I ran PBEsol calculations in VASP for 8 phosphorus-doped crystals, and the table gives the gap between filled and empty levels, change in volume per atom, substitution energy and distance to the site's neighbours that came out of them.

```
crystal      crystal structure                                                              defect  gap between filled and empty levels (eV)  change in volume (%)  substitution energy (eV)  mean distance to neighbours (Å)
Sn2SeO3                   R-3m                                           P-doped, cell of 24 atoms                                      0.07                 0.476                       2.3                            2.547
AlIn2As3                 I-4m2                                           P-doped, cell of 30 atoms                                      0.31                −0.674                      −0.1                            2.484
Cu2ZnSnSe4                 I-4                                           P-doped, cell of 32 atoms                                      0.00                −1.629                       1.6                            2.427
Al2Ga2SbAs3                 C2                                           P-doped, cell of 32 atoms                                      0.78                −0.756                      −0.2                            2.383
Ga2InN3                     R3                                           P-doped, cell of 24 atoms                                      0.75                 4.825                       0.9                            2.330
Mg3Zn2O5                  R-3m                                           P-doped, cell of 40 atoms                                      0.00                 4.549                       7.2                            2.319
AlCuO2                P6_3/mmc                                           P-doped, cell of 32 atoms                                      0.00                 4.832                       7.6                            2.219
SiC                     Cmc2_1  P-doped, +2% biaxial strain in the (11-20) plane, cell of 32 atoms                                      0.00                 1.461                       2.2                            2.178
```

- The 3 crystals that contain oxygen have a mean gap between filled and empty levels of 0.02 eV, the others one of 0.37 eV.
- On the whole, the gap between filled and empty levels is smaller where the substitution energy is higher, though not in every case.
- P-doped Sn2SeO3 and P-doped Cu2ZnSnSe4 go against this: with 2.3 eV against 1.6 eV, P-doped Sn2SeO3 has the higher substitution energy, while its gap between filled and empty levels (0.07 eV) is larger than that of P-doped Cu2ZnSnSe4 (0.00 eV).

All defects here are neutral. Their energies refer to atoms exchanged with the pure elements.